Calculations with r2SCAN+D3(BJ)-ATM, carried out in the unnamed plane-wave code, provide the effective hole mass and band gap of the 13 crystals of three elements listed below.

```
crystal    structure  hole mass (mₑ)  band gap (eV)
ScIn5N6         P31m             0.4          1.011
Al2InSb3          Cm             0.2          1.186
Sc4InN5         I4/m             0.5          1.316
H16Se2C11        P-1             1.6          1.586
MgZn3Se4          Cc             0.4          2.212
ZrTi3O8         Cmmm             2.3          2.345
HfTi3O8         Immm             2.3          2.389
MgZnSe2       Pmc2_1             0.5          2.555
InHO            Fddd             0.7          2.621
MgZnO2         P-3m1             1.3          2.667
LiGaSe2        I-42d             0.5          2.762
HfSnO4          Pmma             4.0          3.571
MgSiO3          C2/m             2.5          5.535
```

The data indicate that band gap and effective hole mass tend to increase together. A larger band gap is mostly accompanied by a larger effective hole mass. One exception is LiGaSe2, compared with ZrTi3O8. Although the band gap of LiGaSe2 is larger (2.762 eV against 2.345 eV), its effective hole mass (0.5 mₑ) is smaller than that of ZrTi3O8 (2.3 mₑ). The 6 crystals that contain oxygen have a mean effective hole mass of 2.2 mₑ, compared with 0.6 mₑ for the remaining crystals.